Crystals that contain platinum: transverse speed of sound, elastic constant C12 and elastic constant C44

Calculations with SevenNet at the SevenNet-l3i5 level have now been completed for 12 crystals that contain platinum, and the table gives their transverse speed of sound, elastic constant C12 and elastic constant C44.

| crystal | transverse speed of sound (km/s) | C12 (GPa) | C44 (GPa) |
|---|---|---|---|
| MnFeNi3Pt3 (P4mm) | 2.269 | 247 | 73.86 |
| CoNi2Pt12 (I4/m) | 1.929 | 213 | 104.17 |
| Co3Ni3Pt2 (P4mm) | 2.693 | 211 | 133.36 |
| AuPt7 (Fm-3m) | 1.573 | 208 | 70.90 |
| Co2NiPt12 (I4/m) | 2.010 | 203 | 110.76 |
| MnFeNi3Pt3 (P-4m2) | 2.248 | 192 | 86.21 |
| Fe3Ni3Pt2 (P-4m2) | 2.024 | 169 | 71.43 |
| FeNiPt (P3m1) | 2.040 | 169 | 35.08 |
| NiPt2Sn (P4/mmm) | 1.834 | 152 | 52.46 |
| PtS (rock salt) | 1.093 | 127 | 21.75 |
| MnCo9Pt2 (P-3m1) | 2.808 | 121 | 71.61 |
| Y2ZnPt (P4/mmm) | 1.656 | 71 | 24.15 |

Crystals with a higher elastic constant C12 mostly have a higher elastic constant C44 as well, though not in every case. For FeNiPt and MnCo9Pt2, things go the other way: FeNiPt leads in elastic constant C12 with 169 GPa against 121 GPa, but its elastic constant C44 is lower, at 35.08 GPa compared with 71.61 GPa.